### Results for crystals of space group Pm-3m: lattice parameter a, maximum zone-centre phonon frequency without LO shift, formation energy and density of states near the Fermi level

For 15 crystals of space group Pm-3m we compute the lattice parameter a, maximum zone-centre phonon frequency without LO shift, formation energy and density of states near the Fermi level with LDA in VASP. The table gives the values.

```
crystal  a (Å)  max. phonon at Γ, no LO shift (cm⁻¹)  formation energy (eV/atom)  DOS within 0.2 eV of the Fermi level (states/eV per atom)
Al3RhN   3.895                                629.60                     −0.6334                                                       0.28
LaCo3B   3.943                                607.56                     −0.2404                                                       0.73
Sc3CuO   4.239                                554.32                     −1.4737                                                       0.97
HfAg3C   4.252                                480.92                      0.8768                                                       0.93
Sc3ZnO   4.268                                549.39                     −1.6325                                                       0.40
Ti3InN4  4.306                                645.70                     −1.3827                                                       0.45
Sc3AuN   4.311                                489.68                     −1.3477                                                       1.32
YAg3C    4.342                                441.76                      0.5096                                                       0.74
MgSc3O   4.393                                450.16                     −1.4461                                                       0.61
ScCd3C   4.533                                404.55                      0.7752                                                       0.44
LaSc3N   4.543                                337.14                     −0.6624                                                       1.24
ScHg3C   4.584                                329.58                      0.8347                                                       0.55
LaSc3C   4.624                                399.05                     −0.0996                                                       1.27
LaSc3B   4.743                                444.62                     −0.0097                                                       1.40
LaLu3B   4.939                                407.44                      0.0362                                                       1.17
```

The lattice parameter a and the maximum zone-centre phonon frequency without LO shift tend to run in opposite directions: where the lattice parameter a is larger, the maximum zone-centre phonon frequency without LO shift is usually lower. Ti3InN4 departs from this tendency. Its lattice parameter a is larger than that of Sc3CuO (4.306 Å against 4.239 Å), but its maximum zone-centre phonon frequency without LO shift is higher (645.70 cm⁻¹ against 554.32 cm⁻¹). LaSc3B and ScCd3C also depart from the tendency. LaSc3B has the larger lattice parameter a of the two, at 4.743 Å against 4.533 Å, yet its maximum zone-centre phonon frequency without LO shift of 444.62 cm⁻¹ is higher than the 404.55 cm⁻¹ of ScCd3C. Ti3InN4 and YAg3C have nearly the same lattice parameter a (4.306 Å and 4.342 Å), but clearly different values of the maximum zone-centre phonon frequency without LO shift (645.70 cm⁻¹ and 441.76 cm⁻¹).